# Computed formation energy, mean nearest-neighbour distance and Young's modulus for crystals of space group Pm-3m

The table below collects the formation energy, mean nearest-neighbour distance and Young's modulus for 15 crystals of space group Pm-3m, computed with LDA in SIESTA. One column doesn't come from the calculations at all. The mean atomic mass follows directly from each formula.

```
crystal,formation energy (eV/atom),mean nearest-neighbour distance (Å),Young's modulus (GPa),mean atomic mass (u)
BaSr3F8,-4.358,2.48,94.7,46.01
CaSn3Te4,-0.654,3.14,71.2,113.33
Mg8Si3Ge,-0.195,2.73,115.2,29.28
Mg8SiGe3,-0.271,2.73,113.8,36.70
BaMg3O4,-2.432,2.37,171.1,34.28
Sr3PbS4,-2.033,2.96,88.7,74.79
SrPb3S4,-1.152,2.95,88.6,104.68
CaMg3Se4,-1.519,2.77,106.0,53.61
Zn3CdO4,-1.546,2.18,201.9,46.57
Na4H3I,-0.456,2.76,33.9,27.74
Ba3MgO4,-2.660,2.64,122.2,62.54
Cd4S3O,-0.770,2.60,108.0,70.23
ScSn3As4,-0.367,2.83,112.1,87.60
Ca3SnTe4,-1.388,3.13,66.4,93.67
Li12Bi3Sb,-0.637,2.81,66.3,52.00
```

Most of the time, the crystal with the larger mean nearest-neighbour distance is the one with the lower Young's modulus. Take Sr3PbS4 and Na4H3I, though. The mean nearest-neighbour distance of Sr3PbS4 is larger, 2.96 Å to 2.76 Å, but its Young's modulus, at 88.7 GPa, is higher than the 33.9 GPa of Na4H3I. On average, the 4 crystals that contain oxygen come to a Young's modulus of 150.8 GPa, while the remaining crystals average 87.0 GPa. If we look down the Young's modulus column, Zn3CdO4 has the highest Young's modulus, 201.9 GPa, while Na4H3I has the lowest Young's modulus, 33.9 GPa.